### Films that contain chlorine: electron affinity, band gap and ionisation energy

VASP 6.6.1 calculations at the PBE level were carried out for 9 films that contain chlorine, and the resulting electron affinity, band gap and ionisation energy are tabulated below. The geometries used here had been relaxed with PBEsol.

| crystal | crystal structure | film | electron affinity (eV) | band gap (eV) | ionisation energy (eV) |
|---|---|---|---|---|---|
| Li4PCl(11-20) | R-3m | 8.4 Å | 2.6 | 1.4 | 4.0 |
| Sb2PClO(100) | P4/nmm | 3.9 Å | 4.1 | 0.8 | 4.9 |
| LiCuBrCl(11-20) | P3m1 | 7.8 Å | 2.8 | 2.4 | 5.3 |
| Si2Ge2Cl(010) | – | 13 Å, H-capped, Cl at the surface | 5.2 | 0.3 | 5.6 |
| AgCl(10-10) | wurtzite | 10.9 Å | 4.8 | 1.6 | 6.4 |
| Cs2TiCl6(111) | Fm-3m | 5.9 Å | 4.2 | 2.4 | 6.6 |
| Mg3H2Cl2F2(100) | – | 7 Å, F at the surface | 2.0 | 4.7 | 6.7 |
| BaSrCl4(101) | P4/mmm | 12.3 Å | 1.9 | 5.2 | 7.1 |
| Li3Al3Cl2F10(110) | – | 9 Å, Cl at the surface | 2.8 | 5.4 | 8.2 |

Where the band gap is larger, the ionisation energy is, as a rule, higher too. An exception is formed by Li4PCl(11-20) and Si2Ge2Cl(010): the band gap of Li4PCl(11-20) (1.4 eV) is larger than that of Si2Ge2Cl(010) (0.3 eV), yet its ionisation energy (4.0 eV) is lower than that of Si2Ge2Cl(010) (5.6 eV). Among the crystals listed, Li3Al3Cl2F10(110) has the highest ionisation energy, at 8.2 eV, and Li4PCl(11-20) the lowest, at 4.0 eV.